# Calculated minimum direct gaps for crystals that contain vanadium

This table gives the minimum direct gaps of 6 crystals that contain vanadium. The values are results of calculations with PBE+D2 in Quantum ESPRESSO. Each structure had first been relaxed with a different method, PBEsol. Unlike the other columns, the mean atomic mass requires no calculation. The formula determines it.

```json
[
  {"crystal": "VCu3Se4", "structure": "P-43m", "mean atomic mass (u)": 70, "minimum direct gap (eV)": 1.23},
  {"crystal": "V2CdO6", "structure": "C2/m", "mean atomic mass (u)": 34, "minimum direct gap (eV)": 2.54},
  {"crystal": "VCu3S4", "structure": "P-43m", "mean atomic mass (u)": 46, "minimum direct gap (eV)": 1.42},
  {"crystal": "V2ZnO6", "structure": "C2", "mean atomic mass (u)": 29, "minimum direct gap (eV)": 2.59},
  {"crystal": "VCu3Te4", "structure": "P-43m", "mean atomic mass (u)": 94, "minimum direct gap (eV)": 0.89},
  {"crystal": "MgV2O6", "structure": "C2/m", "mean atomic mass (u)": 25, "minimum direct gap (eV)": 2.72}
]
```

The ranking by mean atomic mass is the exact reverse of the ranking by minimum direct gap. A single element changes in the series VCu3S4 1.42 eV, VCu3Se4 1.23 eV, VCu3Te4 0.89 eV, each time to the one below it. The minimum direct gap goes down each time.